## Volume per atom and density of crystals that contain tin

Below are the calculated volume per atom and density of 14 crystals that contain tin. The calculations used SCAN as implemented in GPAW. The mean atomic mass depends only on the formula of a crystal and is therefore not part of the calculated results.

```
crystal,volume per atom (Å³),density (g/cm³),mean atomic mass (u)
SnBi (rock salt),30.95,8.79,163.8
HfSnO3 (cubic perovskite),13.90,8.25,69.0
Fe6SiSn2 (P-62m),13.78,8.04,66.7
TiNiSn (half-Heusler),16.89,7.38,75.1
CaZrIn3Sn3 (P4mm),24.18,7.14,104.0
SiSn3O8 (R-3),9.97,7.11,42.7
GeSnTe2 (P4/mmm),28.90,6.41,111.6
GeSn (P-3m1),28.64,5.55,95.7
SnS (rock salt),24.42,5.13,75.4
Si3Sn5 (P-43m),28.79,4.89,84.7
Rb2Sn2O3 (R-3m),23.00,4.71,65.2
Si3Ge4Sn (P3m1),22.95,4.46,61.7
RbKSn2O3 (R-3m),22.10,4.40,58.6
MoSnS4 (Imma),22.30,4.26,57.1
```

There is a general tendency for a larger volume per atom to go with a higher mean atomic mass. A departure from this pattern is seen for MoSnS4 and Fe6SiSn2. Their volumes per atom are 22.30 Å³ and 13.78 Å³, so MoSnS4 has the larger volume per atom, but the mean atomic masses are 57.1 u and 66.7 u, so the mean atomic mass of MoSnS4 is lower.